## Mean nearest-neighbour distances across crystals that contain gallium

The table lists mean nearest-neighbour distances for 14 crystals that contain gallium, calculated with MACE-MPA-0 in MACE. The mean atomic mass is not a calculated result but follows from the formula.

| crystal | structure | mean atomic mass (u) | mean nearest-neighbour distance (Å) |
|---|---|---|---|
| GaIn2As3 | C222_1 | 87 | 2.5695 |
| Al2GaPt2 | P3m1 | 103 | 2.5311 |
| Ta6GaGe | Pm-3 | 154 | 2.5994 |
| Ga2InSbAs2 | P3m1 | 88 | 2.5735 |
| Ga5Sb4As | Imm2 | 91 | 2.6122 |
| ScAlGaInN4 | P2/m | 39 | 2.1465 |
| Al3GaSbAs2P | Cm | 57 | 2.4469 |
| SrGa2As2 | P2_1/c | 75 | 2.6334 |
| AlGaO3 | R3 | 29 | 1.9002 |
| AlGa7N8 | P3m1 | 39 | 1.9509 |
| Al3GaIn3As7 | R3m | 73 | 2.5343 |
| BaLiGaP2 | I-4m2 | 55 | 2.6730 |
| Al2GaInSbAs3 | Amm2 | 73 | 2.5224 |
| YAl2Ga5O12 | R3 | 34 | 1.9432 |

Of the crystals listed, BaLiGaP2 has the largest mean nearest-neighbour distance (2.6730 Å) and AlGaO3 the smallest mean nearest-neighbour distance (1.9002 Å). The mean atomic mass and the mean nearest-neighbour distance largely follow each other: a higher mean atomic mass usually comes with a larger mean nearest-neighbour distance. One exception is Al2GaPt2 compared with BaLiGaP2: its mean atomic mass is higher (103 u against 55 u), but its mean nearest-neighbour distance is smaller (2.5311 Å against 2.6730 Å). These results say nothing about whether each crystal can be made, and some of them exist only as calculated structures.